The following table gives the mean nearest-neighbour distance and work function of 15 films with (110) faces, as calculated with optB88-vdW in CP2K.

```
crystal        crystal structure                     film  mean nearest-neighbour distance (Å)  work function (eV)
ScS(110)                       –  11 Å, Sc at the surface                               2.5337                 3.2
LuSc2S3(110)                   –  11 Å, Lu at the surface                               2.5743                 3.3
Zr2Ta3C5(110)                  –   8 Å, Zr at the surface                               2.0638                 3.5
TiMoN(110)                I4_1md                    7.4 Å                               1.9997                 3.7
NaBi(110)                 P4/mmm                   12.2 Å                               3.4048                 3.7
Ti2Ta3C5(110)                  –   8 Å, Ti at the surface                               2.0172                 3.9
In(110)                      bcc                   13.5 Å                               3.2997                 4.0
TaC(110)                       –   8 Å, Ta at the surface                               2.0385                 4.5
TiZn(110)              CsCl type                    8.8 Å                               2.7398                 4.7
AgPd2(110)                     –   8 Å, Ag at the surface                               2.7885                 4.7
Pd(110)                        –   8 Å, Pd at the surface                               2.7334                 5.0
AlNi(110)              CsCl type                    4.1 Å                               2.4850                 5.0
CuPd2(110)                     –   8 Å, Cu at the surface                               2.5985                 5.0
SnS2(110)                   Pa-3                    9.0 Å                               2.4429                 5.6
Pd2Pt(110)                     –   8 Å, Pt at the surface                               2.7131                 5.6
```

No clear relation between the mean nearest-neighbour distance and the work function was evident in this table. The mean nearest-neighbour distance was largest for NaBi(110), at 3.4048 Å, and smallest for TiMoN(110), at 1.9997 Å.